## Table of mean nearest-neighbour distance and surface energy for films that contain indium

Using MACE 0.3.16 at the MACE-MPA-0+D3(BJ) level, the mean nearest-neighbour distance and surface energy were obtained for 18 films that contain indium. They are listed below.

| crystal | crystal structure | film | mean nearest-neighbour distance (Å) | surface energy (J/m²) |
|---|---|---|---|---|
| InCu3O2(100) | P2 | 13.6 Å | 1.909 | 0.767 |
| AlInO3(11-20) | R3c | 5.2 Å | 1.919 | 1.457 |
| TaInO4(001) | P2/c | 10.3 Å | 1.956 | 1.528 |
| AlInCdO4(11-20) | R3m | 6.7 Å | 1.972 | 1.086 |
| In2O3(0001) | R-3c | 4.9 Å | 2.051 | 1.448 |
| ScInO3(10-10) | P6_3/mmc | 12.0 Å | 2.075 | 1.385 |
| In2Ag3BiO6(010) | C2/m | 15.3 Å | 2.124 | 0.947 |
| Al2InAsP2(100) | Imm2 | 8.0 Å | 2.382 | 0.883 |
| AlGaInAs3(11-20) | P3m1 | 6.2 Å | 2.469 | 0.756 |
| AlInAs2(11-20) | R3m | 8.4 Å | 2.495 | 0.709 |
| LiInSe2(010) | Pna2_1 | 12.8 Å | 2.515 | 0.561 |
| In5AsP4(100) | Imm2 | 4.2 Å | 2.516 | 0.661 |
| In4AsP3(11-20) | R3m | 6.3 Å | 2.540 | 0.744 |
| In3AsP2(11-20) | P3m1 | 6.2 Å | 2.544 | 0.734 |
| InS(010) | Pnnm | 16.0 Å | 2.559 | 0.845 |
| GaIn4As5(11-20) | R3m | 8.5 Å | 2.583 | 0.645 |
| GaInTeS(100) | Pmn2_1 | 8.2 Å | 2.623 | 0.229 |
| InSe(010) | Pnnm | 11.1 Å | 2.735 | 0.645 |

At 1.528 J/m², the surface energy of TaInO4(001) is the highest in the table. That of GaInTeS(100), 0.229 J/m², is the lowest. Where the surface energy is higher, the mean nearest-neighbour distance is mostly smaller.

Compare ScInO3(10-10) with InCu3O2(100): the surface energy is 1.385 J/m² and 0.767 J/m² respectively, so ScInO3(10-10) has the higher surface energy, yet its mean nearest-neighbour distance is larger (2.075 Å against 1.909 Å). With almost equal surface energies, 0.767 J/m² for InCu3O2(100) and 0.756 J/m² for AlGaInAs3(11-20), the two still differ clearly in mean nearest-neighbour distance (1.909 Å, 2.469 Å). Crystals that contain oxygen (7 of them) have an average surface energy of 1.231 J/m², and the others one of 0.674 J/m².